For 15 crystals that contain molybdenum we calculated the minimum direct gaps with LDA in Quantum ESPRESSO, and the table collects those values. Just so it's clear, the relaxation of the structures was done earlier, with PBEsol. The mean atomic mass isn't something we calculated. It follows directly from the formula.

```
crystal	minimum direct gap (eV)	mean atomic mass (u)
Li12CrMoN8 (P-4m2)	1.9	16
Li12MoTeN8 (P-4m2)	2.7	19
Li12WMoN8 (P-4m2)	2.9	22
Mg2CrMoO8 (Amm2)	2.6	27
KLiMoO4 (Cm)	4.0	29
CaMoO4 (I4_1/a)	3.3	33
TiMoN2O2 (C2/m)	1.6	34
LiInMoO4 (Cm)	2.4	40
MoTe2O9 (Cmmm)	1.4	41
CsLiMoO4 (Cm)	4.0	43
WMoO6 (P4/n)	0.8	47
WMoO6 (Amm2)	1.4	47
W2MoO9 (Cmmm)	1.0	51
W2MoO9 (P-3m1)	0.5	51
W3MoO12 (P4/mmm)	0.3	52
```

There's a tendency here in the other direction. Where the minimum direct gap is larger, the mean atomic mass is usually lower. If you compare CsLiMoO4 with Li12CrMoN8, it goes against the trend. CsLiMoO4 has the larger minimum direct gap (4.0 eV against 1.9 eV), and still its mean atomic mass (43 u) is higher than that of Li12CrMoN8 (16 u). Averaged over the 6 crystals that contain lithium, the minimum direct gap is 3.0 eV, while the others come to 1.4 eV.